Calculated longitudinal speed of sound, Young's modulus and effective electron mass of crystals of four elements

This table collects calculated longitudinal speed of sound, Young's modulus and effective electron mass for 8 crystals of four elements. The calculations were carried out in the unnamed code with HSEsol.

| crystal | structure | longitudinal speed of sound (km/s) | Young's modulus (GPa) | electron mass (mₑ) |
|---|---|---|---|---|
| LiAl2AgTe4 | I-4 | 3.60 | 43.4 | 0.25 |
| LiAl2AgSe4 | I-4 | 4.22 | 52.3 | 0.20 |
| Ga2Cu2Se3S | C2 | 4.76 | 90.0 | 0.13 |
| MgZnGe2As4 | I-4 | 4.92 | 91.3 | 0.08 |
| GaCuSeS | Cc | 5.01 | 94.3 | 0.15 |
| Ga2Cu2SeS3 | C2 | 5.29 | 98.5 | 0.17 |
| LiAl2AgS4 | I-4 | 5.47 | 63.0 | 0.33 |
| ZnGaCuS3 | Cm | 5.54 | 97.3 | 0.20 |

Looking at the longitudinal speed of sound, the two ends of the range are ZnGaCuS3 at 5.54 km/s and LiAl2AgTe4 at 3.60 km/s. There is a general tendency for the Young's modulus to be higher where the longitudinal speed of sound is higher.

LiAl2AgS4 goes against this. Its longitudinal speed of sound is higher than that of MgZnGe2As4 (5.47 km/s against 4.92 km/s), yet its Young's modulus is lower (63.0 GPa against 91.3 GPa). Although the longitudinal speed of sound of LiAl2AgS4 (5.47 km/s) is very close to that of ZnGaCuS3 (5.54 km/s), the Young's modulus is quite different: 63.0 GPa against 97.3 GPa. For the 5 crystals that contain sulfur, the average longitudinal speed of sound comes to 5.21 km/s, against 4.25 km/s for the remaining crystals. For LiAl2AgS4 5.47 km/s, LiAl2AgSe4 4.22 km/s, LiAl2AgTe4 3.60 km/s, where one element moves down a group, each step gives a lower value of the longitudinal speed of sound. It should be remembered that these calculations cannot tell us whether every one of these crystals can be made. Some are known only on paper.